We ran PBEsol calculations in VASP for 6 crystals that contain oxygen. The table shows the resulting transverse speed of sound, band gap and Poisson's ratio.

| crystal | structure | transverse speed of sound (km/s) | band gap (eV) | Poisson's ratio |
|---|---|---|---|---|
| TaVO4 | I-4m2 | 2.78 | 0.000 | 0.3626 |
| BaSrMo2O8 | I-4 | 2.42 | 3.831 | 0.3123 |
| BaSr2O3 | Cmcm | 2.67 | 2.676 | 0.2941 |
| HfTi2N2O | I4mm | 3.94 | 0.000 | 0.2822 |
| KBaNbPbO6 | F-43m | 3.49 | 1.423 | 0.2628 |
| Sc3InO | Pm-3m | 3.68 | 0.000 | 0.2334 |

As a rule, a larger band gap comes with a lower transverse speed of sound. There may be exceptions. Compare KBaNbPbO6 (band gap 1.423 eV, transverse speed of sound 3.49 km/s) with TaVO4 (band gap 0.000 eV, transverse speed of sound 2.78 km/s). KBaNbPbO6 has the larger band gap, yet the higher transverse speed of sound.